**Films that contain aluminium: band gap, ionisation energy and electron affinity**

The following table gives band gap, ionisation energy and electron affinity for 14 films that contain aluminium, as calculated by GPAW 26.7.0 at the HSE06@PBE level. Before the property calculations, each structure was relaxed with PBEsol.

```
crystal          crystal structure    film  band gap (eV)  ionisation energy (eV)  electron affinity (eV)
Al2O3(0001)                 P3_121   5.5 Å          5.261                    8.25                     3.0
YAlO3(11-20)                  P3m1   5.0 Å          5.046                    7.34                     2.3
AlGaInN3(100)                 P2_1   9.8 Å          2.570                    6.36                     3.8
Al2GaInN4(010)                  Cm   4.8 Å          2.184                    6.12                     3.9
Al2In3SbP4(010)                 Cm   4.1 Å          2.289                    5.90                     3.6
AlGa2In3P6(100)                 C2   6.0 Å          1.266                    5.86                     4.6
Al2InAs2P(010)                  Cm   8.1 Å          1.927                    5.74                     3.8
AlInAsP(010)                    Cc   8.2 Å          1.960                    5.71                     3.8
Al3SbAsP(010)                   Cm   8.2 Å          1.717                    5.71                     4.0
Al5AsP4(100)                   I-4   8.7 Å          1.196                    5.65                     4.5
Al2InAsP2(010)                Imm2  12.0 Å          1.419                    5.62                     4.2
AlGaInAs3(010)                Imm2   8.2 Å          1.625                    5.38                     3.8
InAlSb2(11-20)                 R3m   4.5 Å          1.802                    5.26                     3.5
Y2AlInN4(11-20)               P3m1   5.4 Å          1.907                    4.59                     2.7
```

Crystals with a higher ionisation energy tend to have a larger band gap. AlGa2In3P6(100) and Y2AlInN4(11-20) do not follow this tendency. The ionisation energy of AlGa2In3P6(100) is higher (5.86 eV vs. 4.59 eV), yet its band gap is smaller than that of Y2AlInN4(11-20) (1.266 eV vs. 1.907 eV).

Among the crystals listed, band gap is largest for Al2O3(0001) and smallest for Al5AsP4(100), with 5.261 eV and 1.196 eV respectively. The 10 crystals that contain indium have a mean band gap of 1.895 eV. For the others, the mean is 3.305 eV.